Calculated Fermi velocity, lattice parameter a and density for crystals of the Cu3Au type

The table contains 9 crystals of the Cu3Au type together with their Fermi velocity, lattice parameter a and density, which were calculated with optB88-vdW in SIESTA. The mean atomic mass in the table was not a result of the calculations but followed directly from the formula of each crystal.

```
crystal  mean Fermi velocity (×10⁵ m/s)  mean atomic mass (u)  a (Å)  density (g/cm³)
MgAg3                             13.29                 86.98  4.151            8.079
FeNi3                              2.89                 57.98  3.540            8.678
FePd3                              2.77                 93.78  3.887           10.603
TaCo3                              2.52                 89.44  3.629           12.426
Pt3Sn                              2.95                175.99  4.081           17.203
MnPt3                              3.92                160.04  3.936           17.435
FePt3                              2.86                160.27  3.921           17.658
NbIr3                              6.03                167.39  3.925           18.383
Pt3Pb                              2.91                198.11  4.150           18.409
```

Crystals with a higher Fermi velocity tended to have a larger lattice parameter a as well. NbIr3 and Pt3Pb went against this. With 6.03 ×10⁵ m/s, NbIr3 had a higher Fermi velocity than Pt3Pb, which had 2.91 ×10⁵ m/s. Even so, the lattice parameter a of NbIr3, 3.925 Å, was smaller than that of Pt3Pb, 4.150 Å.